# A table of elastic constant C33, Young's modulus, elastic constant C44 and elastic constant C11 for crystals of space group P3m1

We worked through 14 crystals of space group P3m1 in MACE 0.3.16, computing the elastic constant C33, Young's modulus, elastic constant C44 and elastic constant C11 of each with MACE-MPA-0, and the results went into the table below.

```
crystal,C33 (GPa),Young's modulus (GPa),C44 (GPa),C11 (GPa)
MgCd2CoO4,174.8,72.6,18.5,136.9
Co3Ir2Ru,431.8,343.0,99.6,527.1
Al5InAsN5,250.7,137.2,36.9,215.9
Si3Ge2Sn2C3,199.4,97.4,29.3,150.8
TiCo6Si3Ge3,450.0,240.4,81.1,293.0
InNi2AgSb,158.2,104.1,40.1,146.7
MnCoTeSe,80.0,72.3,34.5,102.2
Mg8TeSe3S4,81.9,44.5,13.8,73.4
AlGaInSb3,88.1,57.1,18.9,81.3
CoNiWSi6,252.0,114.7,86.5,188.0
Cd6TeSe3S2,69.3,35.8,11.6,58.2
TaNbWP3,437.9,307.6,155.8,338.1
Co2NiSi2,350.7,187.2,53.9,311.8
PtSnPbC,155.4,46.1,7.6,85.9
```

Looking down the Young's modulus column, Co3Ir2Ru came out on top with 343.0 GPa, while Cd6TeSe3S2 was at the other end with 35.8 GPa. There was a rough trend: a higher Young's modulus tended to come with a higher elastic constant C11.

TiCo6Si3Ge3 and Co2NiSi2 were among the cases that broke the trend. With 240.4 GPa, TiCo6Si3Ge3 had a Young's modulus that was higher than the 187.2 GPa of Co2NiSi2, and still its elastic constant C11 of 293.0 GPa was lower than the 311.8 GPa of Co2NiSi2. Among the 3 crystals that contain selenium, the average Young's modulus was 50.9 GPa, against 155.2 GPa among all the others. These calculations could not show whether every one of these crystals can actually be made. Some exist only on paper.